Properties of point defects in crystals that contain oxygen: change in volume per atom, distance to the site's neighbours and substitution energy

For each of 6 point defects in crystals that contain oxygen, the table records the change in volume per atom, distance to the site's neighbours and substitution energy as calculated with r2SCAN in the unnamed code.

| crystal | crystal structure | defect | change in volume (%) | mean distance to neighbours (Å) | substitution energy (eV) |
|---|---|---|---|---|---|
| Sc2O3 | C2/m | Cd-doped, cell of 45 atoms | 1.32 | 2.27 | 8.45 |
| MgCu2O3 | Pmmn | C-doped, cell of 48 atoms | 0.17 | 1.95 | 6.18 |
| Mg2CdO3 | P-3m1 | N-doped, cell of 24 atoms | 0.77 | 2.24 | 5.37 |
| SrTiO3 | cubic perovskite | Mo-doped, cell of 40 atoms | 0.74 | 1.96 | 4.27 |
| Y3BiO3 | C2/m | P-doped, cell of 28 atoms | 3.99 | 2.67 | 4.01 |
| LiTaO3 | R3c | Sc-doped, cell of 40 atoms | 2.53 | 2.14 | 0.05 |

There is a general tendency for the change in volume per atom to be larger in crystals with a larger distance to the site's neighbours. The tendency does not hold for Cd-doped Sc2O3 and Sc-doped LiTaO3. With a distance to the site's neighbours of 2.27 Å, Cd-doped Sc2O3 exceeds Sc-doped LiTaO3 (2.14 Å), while its change in volume per atom of 1.32 % is smaller than the 2.53 % of Sc-doped LiTaO3. In this table the largest distance to the site's neighbours belongs to P-doped Y3BiO3 (2.67 Å) and the smallest to C-doped MgCu2O3 (1.95 Å). The defects are neutral, and their energies are for atoms exchanged with the pure elements.